## Calculated Young's modulus and density of crystals that contain bismuth

Calculated with PET-MAD-S 1.6+D3(BJ) in UPET, the Young's modulus and density of 12 crystals that contain bismuth are set out below.

| crystal | structure | Young's modulus (GPa) | density (g/cm³) |
|---|---|---|---|
| K4Ag2BiAs | Amm2 | 22 | 4.309 |
| Bi2TeSeS | C2/m | 41 | 7.359 |
| InBiSb4Te9 | Cm | 43 | 6.611 |
| BiSb3Te3Se3 | Pm | 45 | 6.493 |
| BiSbTeS2 | P2/m | 47 | 6.258 |
| BiSbTeSe2 | P2/m | 47 | 6.891 |
| Bi4TeSe3S2 | Cm | 53 | 7.337 |
| Bi2Sb2Se5S | C2/m | 54 | 6.596 |
| NaBiF4 | R-3m | 62 | 5.803 |
| Al3GaBiAs3 | R3m | 87 | 4.925 |
| V2AlBiO8 | P-1 | 116 | 5.772 |
| TaRuBi | half-Heusler | 155 | 13.576 |

The Young's modulus ranges from 22 GPa for K4Ag2BiAs to 155 GPa for TaRuBi. In this table the density and the Young's modulus show no clear relation. The mean Young's modulus is 46 GPa for the 6 crystals that contain tellurium and 83 GPa for the remainder. The density of NaBiF4, 5.803 g/cm³, is close to that of V2AlBiO8, 5.772 g/cm³. Their Young's moduli, however, are 62 GPa and 116 GPa.